## Crystals of space group Pbcm and their calculated lattice parameter a and band gap

The table summarizes the lattice parameter a and band gap computed for 8 crystals of space group Pbcm, using the r2SCAN method as implemented in VASP 6.6.1.

| crystal | a (Å) | band gap (eV) |
|---|---|---|
| FeGePb | 6.585 | 0.00 |
| AlAg | 5.509 | 0.00 |
| BiOF | 6.205 | 3.63 |
| KSeCN | 6.895 | 4.05 |
| CsAsO2 | 7.776 | 4.23 |
| RbAsO2 | 7.416 | 4.27 |
| KCSN | 6.693 | 4.53 |
| CsCSN | 7.041 | 4.54 |

Crystals with a larger band gap tend to show a larger lattice parameter a as well. This tendency is not followed by KCSN and CsAsO2. Although the band gap of KCSN is larger (4.53 eV against 4.23 eV), its lattice parameter a of 6.693 Å is smaller than the 7.776 Å of CsAsO2. Averaged over the 3 crystals that contain carbon, the band gap amounts to 4.37 eV. The average over the rest of the table is 2.43 eV.